Table of minimum direct gap, electron affinity and ionisation energy for sheets that contain selenium

Calculations with r2SCAN, performed in GPAW, yield the minimum direct gap, electron affinity and ionisation energy of the 14 sheets that contain selenium listed below. The structures used here are those obtained earlier by relaxation with PBE+D3(BJ).

| crystal | form | minimum direct gap (eV) | electron affinity (eV) | ionisation energy (eV) |
|---|---|---|---|---|
| WSe2 | single layer | 1.791 | 3.48 | 5.275 |
| Ga2SeS | 2 layers | 2.296 | 3.68 | 5.865 |
| GaSe | turned 180°, Se over a hollow | 1.982 | 3.76 | 5.711 |
| Al2SeS | single layer | 3.079 | 3.90 | 6.304 |
| MoSe2 | 3 layers | 1.579 | 4.13 | 5.171 |
| InSe | parallel, Se over Se | 1.642 | 4.42 | 6.026 |
| PtSe2 | 2 layers | 0.943 | 4.69 | 5.049 |
| PtSnSe2S2 | single layer | 1.741 | 4.83 | 6.268 |
| Bi2Se3 | single layer | 1.544 | 4.93 | 6.185 |
| HfSe2 | turned 180°, Se over Se | 1.746 | 5.08 | 5.792 |
| HfSnSe4 | 2 layers | 1.225 | 5.25 | 6.065 |
| SnSe2 | parallel, Se over Sn | 1.063 | 5.51 | 6.265 |
| GeSnSe4 | 2 layers | 0.525 | 5.66 | 6.021 |
| TiSeS | single layer | 1.166 | 5.72 | 6.488 |

Crystals with a larger minimum direct gap tend to have a smaller electron affinity. An exception is Al2SeS compared with WSe2. Although Al2SeS has the larger minimum direct gap, 3.079 eV against 1.791 eV, its electron affinity of 3.90 eV is larger than the 3.48 eV of WSe2. Another case of this kind concerns HfSe2 and MoSe2. Although the minimum direct gap of HfSe2 (1.746 eV) is larger than that of MoSe2 (1.579 eV), the electron affinity of HfSe2, 5.08 eV, is larger than the 4.13 eV found for MoSe2. The mean minimum direct gap is 2.071 eV over the 4 crystals that contain sulfur and 1.404 eV over the remaining ones.